### Table of mean nearest-neighbour distance, density and maximum zone-centre phonon frequency without LO shift: elemental crystals

This table holds mean nearest-neighbour distance, density and maximum zone-centre phonon frequency without LO shift of 11 elemental crystals. Each value is an LDA result from the unnamed code.

```
crystal        mean nearest-neighbour distance (Å)  density (g/cm³)  max. phonon at Γ, no LO shift (cm⁻¹)
C (diamond)                                 1.5293              3.6                                  1323
Si (diamond)                                2.3391              2.4                                   512
Si (P6_3/mmc)                               2.3340              2.4                                   508
Al (P6_3/mmc)                               2.8190              2.8                                   325
Ni (P6_3/mmc)                               2.4186              9.7                                   324
Ge (diamond)                                2.4342              5.4                                   289
Cu (P6_3/mmc)                               2.4875              9.7                                   275
Ti (P6/mmm)                                 2.6367              5.0                                   224
Sn (diamond)                                2.8034              5.8                                   187
Ag (P6_3/mmc)                               2.8201             11.2                                   187
Au (P6_3/mmc)                               2.8450             19.7                                   155
```

The maximum zone-centre phonon frequency without LO shift ranges from 155 cm⁻¹ for Au to 1323 cm⁻¹ for C. Sorting by mean nearest-neighbour distance brings out an inverse trend. A larger mean nearest-neighbour distance generally means a lower maximum zone-centre phonon frequency without LO shift. The tendency does not always hold. For Al, the mean nearest-neighbour distance is larger than for Cu (2.8190 Å against 2.4875 Å), and still its maximum zone-centre phonon frequency without LO shift is higher (325 cm⁻¹ against 275 cm⁻¹).